## The minimum direct gaps of crystals of four elements

The table summarizes CAM-B3LYP results from VASP 6.6.1 for the minimum direct gaps of 11 crystals of four elements. The crystal structures had been relaxed beforehand with PBEsol. The mean atomic mass in the table requires no calculation, since it follows from the formula.

```
crystal,mean atomic mass (u),minimum direct gap (eV)
Mg3Be2Se4S (I-4m2),44,7.279
Lu2NbVO8 (C2),52,7.360
Zn3Be2Se4S (I-4m2),56,6.420
Be2Cd3Se4S (I-4m2),70,5.310
LiIn3P2Te2 (P-4m2),84,4.165
ScInAu2S4 (P222_1),85,4.849
NaIn3P2Te2 (P-4m2),86,3.883
KIn3P2Te2 (P-4m2),88,3.763
In3AgP2Te2 (P-4m2),96,3.298
Be2Hg3Se4S (I-4m2),97,3.782
In3AuP2Te2 (P-4m2),107,2.679
```

In this set the minimum direct gap and the mean atomic mass pull in opposite directions: where the minimum direct gap is larger, the mean atomic mass is mostly lower. Lu2NbVO8 does not fit this tendency: its minimum direct gap is larger than that of Mg3Be2Se4S (7.360 eV against 7.279 eV), yet its mean atomic mass is higher (52 u against 44 u). Splitting the table helps here: the 5 crystals that contain phosphorus average 3.558 eV in minimum direct gap, the remaining ones 5.833 eV.